For 18 crystals that contain molybdenum we calculated the formation energy, elastic constant C13 and density with MACE-MPA-0 in MACE. The values are set out in the following table.

| crystal | structure | formation energy (eV/atom) | C13 (GPa) | density (g/cm³) |
|---|---|---|---|---|
| ZrHfMoN3 | I4mm | -1.290 | 190.50 | 9.802 |
| Sr2TiMoS6 | I4/m | -1.265 | 57.00 | 3.937 |
| Ti2NbMoN4 | P4/mmm | -1.171 | 119.97 | 6.984 |
| TiCrMoN3 | P3m1 | -0.822 | 194.80 | 6.998 |
| Nb4MoCN4 | P3m1 | -0.744 | 230.57 | 8.169 |
| La2MoSbTe2 | P-4m2 | -0.720 | 31.65 | 6.891 |
| TaMoN2 | P6_3/mmc | -0.686 | 271.50 | 12.167 |
| WMoSi4 | P4/nmm | -0.438 | 127.53 | 8.016 |
| NiMo6Se8 | R-3 | -0.421 | 34.35 | 6.912 |
| CoMoB | P-62m | -0.396 | 296.40 | 8.988 |
| Al2CoMo | P4/mmm | -0.340 | 143.48 | 6.525 |
| MoSiGe | I4mm | -0.302 | 84.61 | 7.520 |
| TiRu2Mo | P4/mmm | -0.291 | 211.14 | 9.888 |
| TiCo8Mo3 | P-4m2 | -0.034 | 133.83 | 9.162 |
| Mo2Si3C5 | P3m1 | 0.067 | 109.43 | 4.887 |
| Co2Ru4WMo | P-6m2 | 0.118 | 212.37 | 12.178 |
| NbMo4 | I4/mmm | 0.264 | 123.29 | 9.583 |
| RuMoN2 | P4/mmm | 0.306 | 201.78 | 9.315 |

The highest elastic constant C13 belongs to CoMoB (296.40 GPa) and the lowest to La2MoSbTe2 (31.65 GPa). The data suggest that the elastic constant C13 is generally higher for crystals with a higher density. This does not hold for every pair. ZrHfMoN3 has the higher density (9.802 g/cm³ against 8.169 g/cm³ for Nb4MoCN4), yet its elastic constant C13 is lower: 190.50 GPa against 230.57 GPa. Another exception concerns MoSiGe and Al2CoMo. Although MoSiGe has the higher density of the two, 7.520 g/cm³ as opposed to 6.525 g/cm³, its elastic constant C13 of 84.61 GPa is lower than the 143.48 GPa found for Al2CoMo. The density hardly differs between CoMoB and TiCo8Mo3 (8.988 g/cm³, 9.162 g/cm³), whereas the elastic constant C13 does (296.40 GPa, 133.83 GPa).